**A table of minimum direct gaps for crystals that contain tin**

For 10 crystals that contain tin, the minimum direct gaps were computed with HSE06 in VASP 6.6.1, and the results appear in the table. The atomic positions and cells came from an earlier relaxation with PBEsol. The average atomic mass came from the formula alone, not from the calculations.

| crystal | structure | minimum direct gap (eV) | mean atomic mass (u) |
|---|---|---|---|
| TiPtSn | half-Heusler | 2.230 | 120.55 |
| Ge2SnTe3 | P3m1 | 0.608 | 107.80 |
| ZnSnSb2 | I-42d | 0.586 | 106.90 |
| Sn2Pb4Bi2O13 | Imm2 | 2.491 | 80.58 |
| TiNiSn | half-Heusler | 1.580 | 75.09 |
| SnSb2O6 | R3 | 3.159 | 50.91 |
| Si3Sn | P-4m2 | 1.030 | 50.74 |
| HfSiGeSnO8 | Pmmm | 3.178 | 43.83 |
| SiGeSn2O8 | Pm | 3.336 | 38.84 |
| SnSiO4 | C222_1 | 4.814 | 35.13 |

Where the mean atomic mass was higher, the minimum direct gap was usually smaller. Not every pair followed this tendency. Sn2Pb4Bi2O13 had the higher mean atomic mass (80.58 u against 50.74 u for Si3Sn), yet its minimum direct gap was larger: 2.491 eV against 1.030 eV.